The table lists formation energy, longitudinal speed of sound, Poisson's ratio and mean nearest-neighbour distance for 10 crystals that contain lead, calculated with SevenNet-l3i5 in SevenNet. Whether all of these crystals can be made does not follow from the calculations. Some are known only on paper.

| crystal | formation energy (eV/atom) | longitudinal speed of sound (km/s) | Poisson's ratio | mean nearest-neighbour distance (Å) |
|---|---|---|---|---|
| SrSn2PbO6 (Pmn2_1) | −1.81 | 5.571 | 0.2961 | 2.184 |
| TiSnPb2O6 (P4/mmm) | −1.82 | 5.526 | 0.2802 | 2.156 |
| BaZr2PbO6 (Amm2) | −2.82 | 5.525 | 0.2814 | 2.191 |
| Sr2SnPbO6 (P4/mmm) | −1.88 | 5.328 | 0.3081 | 2.244 |
| ZrHfPb2O6 (R3m) | −2.50 | 4.673 | 0.3074 | 2.130 |
| TaReSi2Pb2 (C2/m) | 0.55 | 3.795 | 0.3568 | 2.780 |
| Sn3PbSeS3 (Imma) | −0.44 | 3.760 | 0.3142 | 2.948 |
| Zr3Hf3AlPb (R-3) | −0.18 | 3.620 | 0.3923 | 2.848 |
| IrPb (P6/mmm) | 0.25 | 3.222 | 0.3880 | 2.857 |
| Pb3TeSeS (P3m1) | −0.50 | 3.061 | 0.2898 | 3.097 |

Where the Poisson's ratio is higher, the formation energy is mostly higher as well. Compared with Pb3TeSeS, Sr2SnPbO6 has the higher Poisson's ratio (0.3081 against 0.2898), yet its formation energy of −1.88 eV/atom is lower than the −0.50 eV/atom of Pb3TeSeS.